Listing of elastic constant C12 and mean nearest-neighbour distance for crystals that contain gallium

Runs with SevenNet-0 in SevenNet give the elastic constant C12 and mean nearest-neighbour distance of 20 crystals that contain gallium shown below.

\begin{tabular}{lrrr}
\hline
crystal & structure & C12 (GPa) & mean nearest-neighbour distance (Å) \\
\hline
ZnAlGaSe4 & I-4 & 28 & 2.45 \\
GaIn2Sb2As & P3m1 & 30 & 2.70 \\
AlGa3In2As6 & P3m1 & 38 & 2.52 \\
EuAlGa3 & I4mm & 41 & 2.71 \\
GaIn3P4 & P-43m & 43 & 2.48 \\
GaAs & zinc blende & 45 & 2.49 \\
Ga5SbP2N2 & R3m & 53 & 2.17 \\
Al3GaIn2P6 & P31m & 56 & 2.41 \\
Ga4PN3 & P-43m & 69 & 2.06 \\
ScAl2GaSb4 & P4/mmm & 70 & 2.87 \\
LaGaCd & P-6m2 & 78 & 2.98 \\
GaCuO2 & R3m & 106 & 1.91 \\
Mg2Al3GaO8 & R-3m & 116 & 1.95 \\
ScGa2InN4 & P-42m & 119 & 2.03 \\
LaGa2BiO6 & P-3m1 & 123 & 2.04 \\
LaYGa2O6 & P4/mmm & 130 & 2.09 \\
ZnGa2O4 & spinel & 140 & 2.01 \\
GaInO3 & R3c & 141 & 1.99 \\
ScGaN2 & R-3m & 153 & 2.18 \\
VGaO3 & R-3 & 188 & 1.95 \\
\hline
\end{tabular}

The highest elastic constant C12 belongs to VGaO3 (188 GPa), the lowest to ZnAlGaSe4 (28 GPa). Sorting by elastic constant C12 roughly reverses the order by mean nearest-neighbour distance: the higher the elastic constant C12, the smaller the mean nearest-neighbour distance, on the whole.

Not every pair follows the rule. The elastic constant C12 of LaGaCd is higher than that of ZnAlGaSe4, 78 GPa against 28 GPa, yet its mean nearest-neighbour distance, 2.98 Å, is larger than that of ZnAlGaSe4, 2.45 Å. Crystals that contain oxygen (7 in the table) average 135 GPa in elastic constant C12, against 63 GPa for the others. The elastic constant C12 hardly separates Ga4PN3 (69 GPa) from ScAl2GaSb4 (70 GPa), yet the mean nearest-neighbour distance does: 2.06 Å for the first, 2.87 Å for the second.